**Elastic constant C12, elastic constant C44 and mean nearest-neighbour distance of crystals that contain indium**

For 6 crystals that contain indium, the table gives elastic constant C12, elastic constant C44 and mean nearest-neighbour distance. The values come from SOGGA calculations that I run in VASP 6.6.1.

```
crystal	C12 (GPa)	C44 (GPa)	mean nearest-neighbour distance (Å)
AgInTe2 (I-42d)	40	20.25	2.7487
InAgSe2 (I-42d)	51	19.40	2.5958
YSc2InN4 (P4/mmm)	105	134.41	2.3093
InP (rock salt)	44	26.54	2.7153
In4SeC2S (I-4)	69	51.01	2.2855
InAs (rock salt)	33	15.75	2.8122
```

The mean nearest-neighbour distance ranges from 2.2855 Å for In4SeC2S up to 2.8122 Å for InAs. The elastic constant C12 and the mean nearest-neighbour distance mostly run against each other. A higher elastic constant C12 usually comes with a smaller mean nearest-neighbour distance. YSc2InN4 and In4SeC2S go against this: YSc2InN4 has the higher elastic constant C12 (105 GPa against 69 GPa), yet its mean nearest-neighbour distance is larger, 2.3093 Å against 2.2855 Å.